### Calculated elastic constant C11, longitudinal speed of sound and elastic constant C33 of crystals that contain silicon

The table covers 9 crystals that contain silicon. Their elastic constant C11, longitudinal speed of sound and elastic constant C33 were obtained from calculations with r2SCAN in the unnamed code.

| crystal | structure | C11 (GPa) | longitudinal speed of sound (km/s) | C33 (GPa) |
|---|---|---|---|---|
| SiO2 | P4_2/mnm | 453.0 | 12.0 | 766 |
| TaWSi2Ge2 | P4/mmm | 330.7 | 6.2 | 434 |
| Lu2Si3N4O3 | P-42_1m | 327.9 | 6.9 | 309 |
| Mo2SiP | P-6m2 | 320.0 | 7.4 | 443 |
| La2Si3N4O3 | P-42_1m | 297.5 | 7.5 | 253 |
| SiGe | wurtzite | 179.8 | 6.6 | 205 |
| ZnGa2SiAs4 | I-42m | 120.0 | 5.3 | 118 |
| ZnCu2SiSe4 | I-4 | 98.5 | 4.6 | 98 |
| SiPb | NiAs type | 69.0 | 3.2 | 94 |

SiO2 marks the upper end of the longitudinal speed of sound range with 12.0 km/s, and SiPb the lower end with 3.2 km/s. Across the table, longitudinal speed of sound and elastic constant C33 largely rise together. The trend does not hold for La2Si3N4O3 compared with TaWSi2Ge2. With a longitudinal speed of sound of 7.5 km/s against 6.2 km/s, La2Si3N4O3 still has the lower elastic constant C33, 253 GPa against 434 GPa. Of the entries, 3 contain oxygen. Their mean longitudinal speed of sound is 8.8 km/s, compared with 5.5 km/s for the remainder.